### Screening crystals that contain silicon by bulk modulus, Poisson's ratio, mean nearest-neighbour distance and transverse speed of sound

For each of 11 crystals that contain silicon, we calculated the bulk modulus, Poisson's ratio, mean nearest-neighbour distance and transverse speed of sound with MACE-MPA-0, using MACE.

```
crystal        structure  bulk modulus (GPa)  Poisson's ratio  mean nearest-neighbour distance (Å)  transverse speed of sound (km/s)
LaSi2Ge2           P-3m1               63.42           0.3901                                2.601                             1.705
Li4SiGeO6             Cm               74.92           0.2426                                1.774                             4.002
Co5PdSi5Ge          Pmm2              152.65           0.3275                                2.334                             2.888
HfSi2               Cmcm              153.09           0.2062                                2.566                             3.726
Ni3RuSi2Ge2           Pm              153.60           0.2995                                2.357                             3.074
PdPtIr2Si2Ge2         Pm              174.04           0.3274                                2.444                             2.389
Nb7NiSi8              Pm              175.59           0.3474                                2.461                             3.036
TiV2Si2C5            R3m              196.64           0.3283                                1.922                             4.458
Cd2SiGeO6            R-3              201.94           0.2913                                1.926                             3.764
SiGe2SnO8           Immm              211.15           0.2666                                1.875                             4.449
SiC7               P-43m              268.17           0.1925                                1.630                             7.802
```

Crystals with a higher transverse speed of sound tend to have a smaller mean nearest-neighbour distance, though not without exceptions. The rule does not hold for every pair. Although HfSi2 has the higher transverse speed of sound (3.726 km/s, compared with 2.888 km/s for Co5PdSi5Ge), its mean nearest-neighbour distance of 2.566 Å is larger than the 2.334 Å of Co5PdSi5Ge.

A calculation of this type does not establish that a crystal can be made, and several of the crystals here exist only on paper.